Crystals of space group Pmc2_1 that contain silicon, calculated lattice parameter c, lattice parameter b and density of states near the Fermi level

This table holds calculated lattice parameter c, lattice parameter b and density of states near the Fermi level of 7 crystals of space group Pmc2_1 that contain silicon. Method: HSE06, program: unnamed code.

| crystal | c (Å) | b (Å) | DOS within 0.2 eV of the Fermi level (states/eV per atom) |
|---|---|---|---|
| PtIrSi2 | 5.447 | 6.0271 | 0.11 |
| CoPtSi2 | 5.258 | 5.8916 | 0.11 |
| CoNiSi2 | 5.082 | 5.6720 | 0.16 |
| NiPtSi2 | 5.389 | 5.7861 | 0.18 |
| PdPtSi2 | 5.573 | 6.0254 | 0.20 |
| NiIrSi2 | 5.399 | 5.9265 | 0.22 |
| NiPdSi2 | 5.425 | 5.8925 | 0.22 |

PdPtSi2 has the largest lattice parameter c in the table, 5.573 Å, and CoNiSi2 the smallest, 5.082 Å. Crystals with a larger lattice parameter b mostly have a larger lattice parameter c as well. An exception: PtIrSi2 has a larger lattice parameter b than PdPtSi2 (6.0271 Å against 6.0254 Å), while its lattice parameter c is smaller (5.447 Å against 5.573 Å).